Table of mean nearest-neighbour distance, band gap and longitudinal speed of sound for crystals that contain selenium

Using SIESTA with WC, mean nearest-neighbour distance, band gap and longitudinal speed of sound were calculated for 13 crystals that contain selenium. The table gives the results.

<table>
<tr><th>crystal</th><th>mean nearest-neighbour distance (Å)</th><th>band gap (eV)</th><th>longitudinal speed of sound (km/s)</th></tr>
<tr><td>InAgSe2 (R-3m)</td><td>2.809</td><td>0.00</td><td>3.9</td></tr>
<tr><td>CdHg3Se4 (P-43m)</td><td>2.660</td><td>0.00</td><td>3.1</td></tr>
<tr><td>InAgSeS (R3m)</td><td>2.723</td><td>0.00</td><td>4.1</td></tr>
<tr><td>Hg2SeS (R-3m)</td><td>2.766</td><td>0.00</td><td>3.5</td></tr>
<tr><td>ZnAlSbSe (R3m)</td><td>2.531</td><td>0.20</td><td>4.4</td></tr>
<tr><td>Pb4TeSe3 (Cmmm)</td><td>3.084</td><td>0.21</td><td>3.4</td></tr>
<tr><td>Pb4Se3S (Pm-3m)</td><td>3.050</td><td>0.23</td><td>3.5</td></tr>
<tr><td>Pb4SeS3 (Pm-3m)</td><td>2.999</td><td>0.29</td><td>3.7</td></tr>
<tr><td>Al2CuAuSe4 (I-4)</td><td>2.444</td><td>0.65</td><td>4.0</td></tr>
<tr><td>Mg2TeSe (R3m)</td><td>2.648</td><td>1.74</td><td>4.1</td></tr>
<tr><td>ZnAlPSe (R3m)</td><td>2.379</td><td>2.09</td><td>5.6</td></tr>
<tr><td>Li8SeS3 (Pm-3m)</td><td>2.498</td><td>3.03</td><td>6.2</td></tr>
<tr><td>Li8Se3S (Pm-3m)</td><td>2.538</td><td>3.05</td><td>5.2</td></tr>
</table>

The longitudinal speed of sound ranges from 3.1 km/s for CdHg3Se4 to 6.2 km/s for Li8SeS3. The mean nearest-neighbour distance mostly runs against the longitudinal speed of sound here, with some exceptions. Compare Pb4SeS3 with CdHg3Se4. The longitudinal speed of sound of Pb4SeS3 is 3.7 km/s, that of CdHg3Se4 3.1 km/s, and yet the mean nearest-neighbour distance of Pb4SeS3 (2.999 Å) is larger than that of CdHg3Se4 (2.660 Å). The 3 crystals that contain lead have a mean longitudinal speed of sound of 3.5 km/s. The others average 4.4 km/s.